A table of elastic constant C12 and elastic constant C11 for crystals that contain gold

Every value in the table below is a calculated one: GPAW 26.7.0 was used with r2SCAN to obtain the elastic constant C12 and elastic constant C11 of 15 crystals that contain gold.

| crystal | structure | C12 (GPa) | C11 (GPa) |
|---|---|---|---|
| LiAu | CsCl type | 60.6 | 59.7 |
| ScAuSn | half-Heusler | 75.7 | 151.0 |
| NaAuTe | P6_3/mmc | 66.8 | 103.8 |
| GaAuTe2 | I-42d | 45.5 | 73.2 |
| CsAu | CsCl type | 9.8 | 22.2 |
| RbAu | CsCl type | 11.4 | 25.5 |
| AuPt | R-3m | 165.7 | 304.8 |
| AuSb2 | fluorite | 73.5 | 89.9 |
| AgAu3 | Cu3Au type | 130.8 | 159.9 |
| NaAuSe | P6_3/mmc | 98.7 | 93.5 |
| AlCd2AuTe4 | I-42m | 40.1 | 61.5 |
| ZnAu | CsCl type | 131.2 | 145.4 |
| MgAu | CsCl type | 81.5 | 112.8 |
| AlGaAu | half-Heusler | 97.7 | 137.5 |
| AuBr | rock salt | 60.0 | 47.3 |

Crystals with a higher elastic constant C11 tend to have a higher elastic constant C12 as well, although the trend is not strict. One exception is worth pointing out: ScAuSn has a higher elastic constant C11 than NaAuSe (151.0 GPa against 93.5 GPa), but its elastic constant C12 is lower, 75.7 GPa compared with 98.7 GPa. Comparing GaAuTe2 with LiAu gives another counterexample. The elastic constant C11 of GaAuTe2, at 73.2 GPa, is higher than the 59.7 GPa of LiAu, whereas its elastic constant C12, at 45.5 GPa, is lower than the 60.6 GPa found for LiAu. The elastic constant C11 ranges from 22.2 GPa for CsAu up to 304.8 GPa for AuPt.